For 6 crystals that contain sulfur, Quantum ESPRESSO 7.5 calculations at the LDA level give the net spin moments per atom shown below. All crystal structures had first been relaxed with rVV10. Mean atomic mass comes from the formula, not from the calculations.

| crystal | structure | net moment per atom (μB) | mean atomic mass (u) |
|---|---|---|---|
| ReWSeS3 | P3m1 | 0.000 | 90.9 |
| TiVMo2S8 | P-1 | 0.000 | 45.6 |
| Re2TeSeS2 | P3m1 | 0.026 | 107.2 |
| HfVSe2S2 | P3m1 | 0.090 | 75.2 |
| HfVS4 | P-3m1 | 0.168 | 59.6 |
| HfVSe2S2 | P-3m1 | 0.184 | 75.2 |

Averaged over the 3 crystals that contain hafnium, the net spin moment per atom is 0.147 μB. Over the remaining crystals it is 0.009 μB. No clear link between mean atomic mass and net spin moment per atom appears here.

Not all of these crystals are necessarily makeable, which these calculations cannot show. Some exist only on paper.